### Calculated density and mean nearest-neighbour distance of crystals that contain magnesium

Calculations with PET-OMat-S in UPET 0.3.1 gave the density and mean nearest-neighbour distance of the 12 crystals that contain magnesium in this table. Unlike the other columns, the mean atomic mass comes from the formula, not from the calculations.

| crystal | structure | density (g/cm³) | mean nearest-neighbour distance (Å) | mean atomic mass (u) |
|---|---|---|---|---|
| MgHgTe2 | P-4m2 | 5.59 | 2.84 | 120 |
| Mg2Hg2Ge3PbAs8 | C2 | 5.62 | 2.54 | 92 |
| MgCdTeSe | P3m1 | 4.46 | 2.68 | 86 |
| MgZnCd2Se4 | I-4 | 4.77 | 2.56 | 79 |
| LiMgCdPd | F-43m | 5.99 | 2.82 | 63 |
| Mg4CdSe5 | I-4m2 | 3.65 | 2.61 | 60 |
| MgAl2Se4 | I-42m | 3.62 | 2.46 | 56 |
| Mg6Te2SeS3 | P3m1 | 2.93 | 2.54 | 48 |
| MgCdNF | P3m1 | 4.41 | 2.07 | 42 |
| Mg3ZnGe2Sn2N8 | P1 | 5.01 | 1.98 | 40 |
| MgMnO2 | P3m1 | 3.49 | 2.02 | 28 |
| MgSiO3 | Pnma | 3.97 | 1.85 | 20 |

The mean nearest-neighbour distance ranges from 1.85 Å for MgSiO3 to 2.84 Å for MgHgTe2. Crystals with a higher mean atomic mass mostly have a larger mean nearest-neighbour distance. Compare Mg2Hg2Ge3PbAs8 and LiMgCdPd: Mg2Hg2Ge3PbAs8 has the higher mean atomic mass (92 u, 63 u), but the smaller mean nearest-neighbour distance (2.54 Å, 2.82 Å).